**Table of formation energy, volume per atom and net spin moment per atom for crystals that contain manganese**

This table covers 10 crystals that contain manganese. Listed are formation energy, volume per atom and net spin moment per atom, calculated at the PBE+U level with VASP.

| crystal | structure | formation energy (eV/atom) | volume per atom (Å³) | net moment per atom (μB) |
|---|---|---|---|---|
| Cs5Mn3O6 | I-42d | -1.610 | 24.2 | 1.00 |
| Mn3CrO8 | P6_3mc | -1.828 | 10.7 | 0.92 |
| CsKMn2F8 | P4/n | -2.963 | 16.4 | 0.67 |
| MnPdBO4 | Pnma | -1.893 | 13.7 | 0.57 |
| Sr5ScMn2O10 | I4/mmm | -2.846 | 14.2 | 0.39 |
| V4MnCoO12 | C2 | -2.230 | 14.5 | 0.11 |
| Ba2CaMn3O6 | Fmmm | -2.352 | 16.5 | 0.00 |
| MnTl2O4 | spinel | -1.318 | 15.1 | 0.00 |
| MnPbF4 | I4_1/a | -2.802 | 16.0 | 0.00 |
| Cs2MnAs2O7 | Cc | -1.999 | 22.7 | 0.00 |

CsKMn2F8 (volume per atom 16.4 Å³, net spin moment per atom 0.67 μB) and Ba2CaMn3O6 (volume per atom 16.5 Å³, net spin moment per atom 0.00 μB) match closely in volume per atom but not in net spin moment per atom. Knowing volume per atom gives no clear indication of net spin moment per atom for these crystals.